The table lists 13 crystals that contain germanium together with their mean nearest-neighbour distance and density, as calculated with SevenNet-0 in SevenNet. Unlike the other columns, the mean atomic mass comes straight from the formula rather than from the calculations.

```
crystal            mean atomic mass (u)  mean nearest-neighbour distance (Å)  density (g/cm³)
ZrHf2GeO8 (P-42m)                 54.07                                1.970             8.18
Hf3VSi4Ge4 (C222)                 82.44                                2.654             8.48
W2Si3Ge (Cmmm)                    87.43                                2.638            10.25
Ni2SiGe (Pmc2_1)                  54.53                                2.329             7.01
Li4Zn2SiGeO8 (Pm)                 24.20                                1.818             3.69
FeCu2GeS4 (I-42m)                 47.98                                2.298             4.25
TiSiGe (C2/c)                     49.53                                2.603             5.42
ZrGe2O6 (C222)                    36.94                                1.776             3.09
SiGe2 (I-4m2)                     57.78                                2.433             4.29
SrNi2Ge2 (I4/mmm)                 70.05                                2.565             6.42
ZrTiGe2O6 (P4mm)                  38.03                                1.969             4.67
Si3GeN4O2 (P1)                    24.49                                1.691             3.22
LaIn2SiGe (I4mm)                  93.85                                2.815             6.31
```

As a rough rule here, the higher the density, the higher the mean atomic mass. A case that breaks the pattern is ZrHf2GeO8 next to LaIn2SiGe. Its density is higher, 8.18 g/cm³ compared with 6.31 g/cm³, and still its mean atomic mass is lower, 54.07 u compared with 93.85 u. The lower density of LaIn2SiGe comes entirely from how much space its atoms need. Its volume per atom is 24.704 Å³, against 10.972 Å³ for ZrHf2GeO8, which outweighs the heavier atoms of LaIn2SiGe. If we take only the 5 crystals that contain oxygen, their mean density is 4.57 g/cm³, while the rest of the table averages 6.55 g/cm³.